**Computed volume per atom, effective electron mass and effective hole mass of crystals that contain aluminium**

We calculate the volume per atom, effective electron mass and effective hole mass of 9 crystals that contain aluminium with LDA in SIESTA 5.4.2 and collect the values in the table below.

| crystal | volume per atom (Å³) | electron mass (mₑ) | hole mass (mₑ) |
|---|---|---|---|
| Al4GaSb5 (Imm2) | 28.6 | 0.161 | 0.2 |
| Al2GaSb2As (P3m1) | 26.5 | 0.118 | 0.1 |
| Al6SbAs5 (P3m1) | 23.7 | 0.313 | 0.3 |
| Al3Ga4As7 (C2) | 22.5 | 0.068 | 0.1 |
| AlP (zinc blende) | 20.2 | 0.316 | 0.3 |
| AlGaS3 (Cm) | 18.5 | 0.522 | 0.9 |
| Al3GaIn4N8 (Pm) | 12.7 | 0.166 | 0.5 |
| YScAlInN4 (Pmm2) | 11.6 | 0.691 | 0.6 |
| AlGa6InO12 (P1) | 10.6 | 0.246 | 3.3 |

Al4GaSb5 has the largest volume per atom in the table, 28.6 Å³, and AlGa6InO12 the smallest, 10.6 Å³. The table shows a tendency for the effective hole mass to decrease as the volume per atom increases.

Al4GaSb5 and Al3Ga4As7 go against this tendency: Al4GaSb5 has the larger volume per atom (28.6 Å³ against 22.5 Å³), yet its effective hole mass is larger (0.2 mₑ against 0.1 mₑ). The 3 crystals that contain indium have a mean volume per atom of 11.6 Å³, the others one of 23.3 Å³.